For a first look at crystals that contain strontium, the table shows the minimum direct gaps of 13 of them, as calculated with G0W0@PBE in ABINIT. The crystal structures themselves come from an earlier relaxation with PBE, a separate method. The mean atomic mass in the table is not a result of the calculations. It follows directly from the chemical formula.

\begin{tabular}{lrrr}
\hline
crystal & structure & mean atomic mass (u) & minimum direct gap (eV) \\
\hline
CsSrBr3 & P1 & 92.05 & 6.484 \\
SrHfO3 & R3m & 62.82 & 5.846 \\
SrHfO3 & cubic perovskite & 62.82 & 5.849 \\
SrO & rock salt & 51.81 & 5.242 \\
Sr2H3I & P-3m1 & 50.86 & 4.158 \\
BaSrF4 & P4/mmm & 50.16 & 9.479 \\
SrClF & P4/nmm & 47.36 & 8.743 \\
SrZrO3 & cubic perovskite & 45.37 & 5.184 \\
SrZrO3 & P4mm & 45.37 & 5.315 \\
SrC2 & I4/mmm & 37.21 & 4.470 \\
SrTiO3 & cubic perovskite & 36.70 & 3.582 \\
SrTiO3 & P4mm & 36.70 & 3.902 \\
SrTiO3 & R3m & 36.70 & 4.219 \\
\hline
\end{tabular}

As a general tendency, the mean atomic mass is higher where the minimum direct gap is larger. The trend is not followed by BaSrF4 and SrHfO3 (R3m). The minimum direct gap of BaSrF4 is larger (9.479 eV, against 5.846 eV for SrHfO3 (R3m)), while the mean atomic mass of BaSrF4, at 50.16 u, is lower than the 62.82 u of SrHfO3 (R3m).

SrZrO3 (P4mm) and Sr2H3I are another exception: SrZrO3 (P4mm) has the larger minimum direct gap (5.315 eV against 4.158 eV), yet its mean atomic mass is lower than that of Sr2H3I (45.37 u against 50.86 u). The largest minimum direct gap belongs to BaSrF4 (9.479 eV), and the smallest to SrTiO3 (cubic perovskite) (3.582 eV). Look at the series SrTiO3 (cubic perovskite) 3.582 eV, SrZrO3 (cubic perovskite) 5.184 eV, SrHfO3 (cubic perovskite) 5.849 eV. Only one element is swapped, each time for the next one down its group, and the minimum direct gap goes up every time.